Calculated density, mean nearest-neighbour distance and minimum direct gap for a set of crystals that contain oxygen

Below are r2SCAN+D4 values of density, mean nearest-neighbour distance and minimum direct gap for 12 crystals that contain oxygen, obtained with the unnamed plane-wave code. The mean atomic mass is not a calculated result but follows from the formula.

```
crystal	structure	density (g/cm³)	mean nearest-neighbour distance (Å)	minimum direct gap (eV)	mean atomic mass (u)
LaGaO3	R-3c	7.28	2.061	4.68	51
LaAlO3	R-3c	6.56	2.022	4.45	43
Ga2O3	R-3c	6.51	1.920	3.90	37
CdO2	Pa-3	6.45	1.757	1.98	48
AlInCd2O5	P6_3/mmc	6.34	2.037	0.97	50
Cu2SO4	Fddd	4.32	1.600	1.66	32
MgSiO3	Cmcm	4.14	1.840	6.12	20
MgO	rock salt	3.63	2.097	5.77	20
SiO2	P4_12_12	2.43	1.612	6.43	20
H3C4S2NO	P-1	1.78	1.294	1.37	13
H6C14SN2OF2	P-1	1.67	1.237	0.38	11
H8C13O	P2/c	1.45	1.165	2.74	8
```

The mean nearest-neighbour distance ranges from 1.165 Å for H8C13O to 2.097 Å for MgO. Mean nearest-neighbour distance and mean atomic mass tend to increase together across the table. The trend does not hold for MgO and CdO2: with a larger mean nearest-neighbour distance (2.097 Å against 1.757 Å), MgO has a lower mean atomic mass (20 u against 48 u).